This exercise uses 11 crystals of three elements. Their formation energy, shear modulus and elastic constant C11 come from calculations with PET-OMAD-S in UPET 0.3.1.

| crystal | structure | formation energy (eV/atom) | shear modulus (GPa) | C11 (GPa) |
|---|---|---|---|---|
| RbMgBi | P4/nmm | -0.492 | 11.1 | 38 |
| ZrCu2Bi2 | P-3m1 | -0.110 | 17.9 | 113 |
| InAgAu4 | R3 | -0.096 | 22.0 | 160 |
| GaCuTe2 | I-42d | -0.224 | 22.4 | 71 |
| AlSn2N | P6_3/mmc | 0.323 | 23.7 | 110 |
| MgPb3S4 | R-3m | -0.750 | 26.2 | 84 |
| Sc2SnTe4 | I-4m2 | -0.850 | 27.4 | 120 |
| Ca2ZnH6 | I4/mmm | -0.400 | 35.1 | 121 |
| TiNbN2 | R3m | -1.236 | 46.7 | 273 |
| VRuN | P4/nmm | -0.723 | 152.5 | 493 |
| AlB3N4 | P-43m | -1.110 | 228.2 | 535 |

Of all the crystals, AlB3N4 has the highest elastic constant C11. It is 535 GPa. At the other end stands RbMgBi, with 38 GPa. As a rule, the elastic constant C11 is higher in the crystals whose shear modulus is higher. The rule is not strict. The trend has exceptions. One is MgPb3S4. Its shear modulus is 26.2 GPa, above the 22.0 GPa of InAgAu4. But its elastic constant C11, 84 GPa, is lower than the 160 GPa of InAgAu4. Take the 4 crystals that contain nitrogen. Their elastic constant C11 is 353 GPa on average. The remaining crystals average 101 GPa.